Listed here are 9 crystals of space group I4mm, each with its formation energy and density as calculated in the unnamed code at the PBEsol level.

```
crystal         formation energy (eV/atom)  density (g/cm³)
BaMg3Nb2Al2O12                     -2.6673             4.26
Rb2SiI5Br                          -1.0545             4.47
BaCa3Nb2Al2O12                     -3.0009             4.85
BaSr3Nb2Al2O12                     -3.0350             5.70
Sr3ZrRhO7                          -2.5544             5.70
TiGeTeO2                           -1.5814             6.08
AlIn3Co2Ni2                        -0.1242             8.98
Cu2AuPdSn2                         -0.2099            10.88
Fe2CoPt2                           -0.1110            14.49
```

The density and the formation energy broadly move together here, with a higher density typically paired with a higher formation energy. BaSr3Nb2Al2O12 and Rb2SiI5Br break the pattern: BaSr3Nb2Al2O12 has the higher density of the two (5.70 g/cm³ versus 4.47 g/cm³), and still its formation energy (-3.0350 eV/atom) is lower than that of Rb2SiI5Br (-1.0545 eV/atom). If we separate out the 5 crystals that contain oxygen, their mean density is 5.32 g/cm³, against 9.71 g/cm³ for the remainder of the table.